For 10 point defects in crystals that contain iron, we calculate the maximum atomic spin moment and change in volume per atom with rev-vdW-DF2, running the calculations in VASP 6.6.1, and collect the results in the table below.

| crystal | crystal structure | defect | max. spin moment of an atom (μB) | change in volume (%) |
|---|---|---|---|---|
| FeBr2 | CdI2 type | 25% Sb | 3.278 | 8.5 |
| VFeN2Cl2 | P-6m2 | 12.5% S | 3.391 | 5.3 |
| FePS3 | C2/m | 16.7% Cl | 3.055 | 3.6 |
| Fe3Co | P4/mmm | 25% Pd | 2.621 | 3.4 |
| Fe2AsI | P4mm | 25% Sn | 2.275 | 2.2 |
| FeI2 | CdI2 type | Ga-doped, cell of 24 atoms | 3.340 | 1.5 |
| FeTe | Cmme | Ga-doped, −2.4% biaxial strain in the (001) plane, cell of 32 atoms | 1.986 | 1.0 |
| FeCuSe2 | P4/nmm | 12.5% Co | 1.480 | 0.2 |
| NbFeSe4 | P-6m2 | Ni-doped, cell of 24 atoms | 1.571 | 0.1 |
| Fe2AsCl | P4mm | 25% S | 2.209 | -1.6 |

The largest change in volume per atom belongs to FeBr2 with 25% Sb (8.5 %) and the smallest to Fe2AsCl with 25% S (-1.6 %). Crystals with a larger maximum atomic spin moment mostly have a larger change in volume per atom as well. The trend does not hold for Ga-doped FeI2 and FePS3 with 16.7% Cl. The maximum atomic spin moment of Ga-doped FeI2 (3.340 μB) exceeds that of FePS3 with 16.7% Cl (3.055 μB), while the change in volume per atom of Ga-doped FeI2 (1.5 %) is smaller than the 3.6 % of FePS3 with 16.7% Cl. With a maximum atomic spin moment of 3.278 μB against 3.340 μB, FeBr2 with 25% Sb and Ga-doped FeI2 look alike, yet their changes in volume per atom differ clearly: 8.5 % for FeBr2 with 25% Sb, 1.5 % for Ga-doped FeI2.